Crystals that contain niobium and their calculated density of states near the Fermi level, Young's modulus and maximum zone-centre phonon frequency without LO shift

This brief covers 13 crystals that contain niobium. Their density of states near the Fermi level, Young's modulus and maximum zone-centre phonon frequency without LO shift, as listed in the table, were calculated with PBEsol in the unnamed code.

```
crystal,DOS within 0.2 eV of the Fermi level (states/eV per atom),Young's modulus (GPa),"max. phonon at Γ, no LO shift (cm⁻¹)"
Ta2NbN3 (Amm2),0.06,603,591.2
ScNbB4 (P6/mmm),0.16,557,831.5
Ta2Nb4C3 (P-3m1),0.32,267,647.3
NbB2 (P6/mmm),0.33,529,815.0
NbWC (P3m1),0.36,402,668.1
Zr2NbSi2 (P4/mbm),0.41,272,441.0
Ti2TaNbN4 (Cmmm),0.42,463,631.2
ZrNbN2 (P4/mmm),0.44,406,533.2
Zr2Nb2ReW (C2/m),0.63,188,315.9
TaNb3Ru4 (Cmmm),0.85,252,256.1
Nb5V2 (C2/m),1.53,73,221.7
Nb7V (I4/mmm),1.54,84,229.0
NbCo2 (cubic Laves),1.57,335,367.1
```

Crystals with a higher Young's modulus tend to have a higher maximum zone-centre phonon frequency without LO shift as well. Ta2NbN3 and NbWC run against this tendency. The Young's modulus of Ta2NbN3 is higher (603 GPa against 402 GPa), yet its maximum zone-centre phonon frequency without LO shift is lower (591.2 cm⁻¹ against 668.1 cm⁻¹). ZrNbN2 and Ta2Nb4C3 also do not follow the trend. The Young's modulus is higher for ZrNbN2 (406 GPa) than for Ta2Nb4C3 (267 GPa), while the maximum zone-centre phonon frequency without LO shift of ZrNbN2 (533.2 cm⁻¹) is lower than that of Ta2Nb4C3 (647.3 cm⁻¹). In terms of Young's modulus, Ta2NbN3 (603 GPa) and Nb5V2 (73 GPa) mark the two ends of the range. Averaged over the 3 crystals that contain nitrogen, the Young's modulus is 491 GPa. For the remaining crystals the mean is 296 GPa.